This table collects the maximum zone-centre phonon frequency without LO shift, Poisson's ratio, bulk modulus and shear modulus of 13 crystals that contain tantalum. The values come from PET-MAD-S 1.6 calculations carried out in UPET.

```
crystal      structure  max. phonon at Γ, no LO shift (cm⁻¹)  Poisson's ratio  bulk modulus (GPa)  shear modulus (GPa)
TaRu3       Cu3Au type                                   215             0.35               237.1                80.71
TaW               Cmmm                                   165             0.34               190.7                70.39
TaNbSi2           R-3m                                   394             0.31               154.1                65.51
TiTa2N3         I4/mmm                                   654             0.31               266.0               113.18
TaNb3W4           Cmmm                                   192             0.31               164.9                70.21
Ti3TaSi4          Pmmm                                   408             0.30               139.4                62.99
Ta8C5             R-3m                                   680             0.27               241.4               127.90
TaNb2P3             Cm                                   377             0.23               172.8               113.93
TaNbVC3           Imm2                                   630             0.23               234.8               156.20
TiTa2NbC4         C2/m                                   670             0.22               245.3               165.71
HfTi2TaSi8          Pm                                   454             0.22               141.1                97.15
TaNb2CN2            C2                                   619             0.20               265.9               197.64
Ta2Si3Ge          P4mm                                   325             0.17               152.9               129.17
```

At the two ends of the range in shear modulus stand TaNb2CN2, with 197.64 GPa, and Ti3TaSi4, with 62.99 GPa. Where the shear modulus is higher, the Poisson's ratio is mostly lower.

TaRu3 and Ti3TaSi4 depart from this. TaRu3 has the higher shear modulus (80.71 GPa against 62.99 GPa), yet its Poisson's ratio is higher (0.35 against 0.30). A further exception is Ta8C5, which has a higher shear modulus than HfTi2TaSi8 (127.90 GPa against 97.15 GPa), yet its Poisson's ratio is higher: 0.27 against 0.22. For the 4 entries that contain carbon, the mean shear modulus comes to 161.86 GPa. For the rest it is 89.25 GPa. With almost equal shear moduli, 127.90 GPa for Ta8C5 and 129.17 GPa for Ta2Si3Ge, the two crystals still differ markedly in Poisson's ratio: 0.27 against 0.17.